### Lattice parameter b, density and volume per atom across a set of crystals of space group Pmc2_1 that contain germanium

For 11 crystals of space group Pmc2_1 that contain germanium, we calculated the lattice parameter b, density and volume per atom with MACE-MPA-0, running MACE 0.3.16. Here is what came out.

| crystal | b (Å) | density (g/cm³) | volume per atom (Å³) |
|---|---|---|---|
| HgGeH2O4 | 4.941 | 6.86 | 10.262 |
| ScNbSiGe | 5.182 | 5.81 | 17.045 |
| ZnCdGeO4 | 5.322 | 6.68 | 11.158 |
| YTaGe2 | 5.460 | 8.95 | 19.251 |
| SiGe | 5.584 | 3.85 | 21.736 |
| CoNiGe2 | 5.903 | 8.10 | 13.479 |
| NiIrSiGe | 5.969 | 10.36 | 14.087 |
| NiPtGe2 | 6.087 | 10.83 | 15.299 |
| PtIrGe2 | 6.204 | 13.56 | 16.300 |
| PtRuSiGe | 6.312 | 10.81 | 15.240 |
| Ru2SiGe | 6.468 | 8.71 | 14.429 |

Knowing the lattice parameter b of a crystal in this table tells us little about its volume per atom. SiGe comes out on top for volume per atom with 21.736 Å³, while HgGeH2O4 sits at the bottom with 10.262 Å³. Keep in mind that these results say nothing about whether every crystal here can actually be made. Some exist only on paper.